**Crystals that contain tin, calculated elastic constant C12 and volume per atom**

Below are the elastic constant C12 and volume per atom of 11 crystals that contain tin, as calculated using PET-OMat-S in UPET.

| crystal | C12 (GPa) | volume per atom (Å³) |
|---|---|---|
| Mo3GeSnC3 (P3m1) | 142 | 15.72 |
| NiSnN2 (P3m1) | 128 | 13.06 |
| CuAgPdSn (R3m) | 107 | 16.78 |
| Co3Au3Sn2 (P-6m2) | 105 | 16.41 |
| Fe3SiSn (R3m) | 101 | 14.36 |
| CuAuPdSn (P3m1) | 99 | 19.20 |
| AgAuPdSn (P3m1) | 83 | 21.49 |
| CaY2SnS6 (P-6m2) | 69 | 26.05 |
| MgCuSn (half-Heusler) | 50 | 20.19 |
| Mg4SiSn3P8 (P3m1) | 44 | 24.67 |
| VGeSnC (P-4m2) | 43 | 18.58 |

On the whole, crystals with a larger volume per atom have a lower elastic constant C12. Compare AgAuPdSn with VGeSnC: volume per atom 21.49 Å³ against 18.58 Å³, elastic constant C12 83 GPa against 43 GPa. Here the larger volume per atom comes with a higher elastic constant C12, contrary to the tendency. The largest volume per atom belongs to CaY2SnS6 (26.05 Å³) and the smallest to NiSnN2 (13.06 Å³).